This table holds lattice parameter c, formation energy and density of states near the Fermi level for 11 crystals of space group P-6 that contain germanium, each obtained from PBEsol calculations run in the unnamed code.

```
crystal      c (Å)  formation energy (eV/atom)  DOS within 0.2 eV of the Fermi level (states/eV per atom)
Co6SiGe2      2.65                      -0.225                                                        1.3
Ni6SiGe2      2.80                      -0.435                                                        0.4
Pd6Si2Ge      3.44                      -0.715                                                        0.2
Pd6SiGe2      3.46                      -0.636                                                        0.2
Pt6SiGe2      3.51                      -0.469                                                        0.2
Pt6Si2Ge      3.55                      -0.578                                                        0.2
Ta3Co3SiGe2   3.66                      -0.501                                                        0.8
Ti3Ni3SiGe2   3.68                      -0.770                                                        0.6
Ti3Co3SiGe2   3.73                      -0.732                                                        0.8
Hf3Co3SiGe2   3.83                      -0.747                                                        0.7
Zr3Co3SiGe2   3.86                      -0.772                                                        0.7
```

Where the formation energy is higher, the lattice parameter c is usually smaller. Ta3Co3SiGe2 and Pd6Si2Ge go against this: Ta3Co3SiGe2 has the higher formation energy (-0.501 eV/atom against -0.715 eV/atom), yet its lattice parameter c is larger, 3.66 Å against 3.44 Å. Of all entries, Co6SiGe2 reaches the highest formation energy (-0.225 eV/atom), while Zr3Co3SiGe2 has the lowest (-0.772 eV/atom).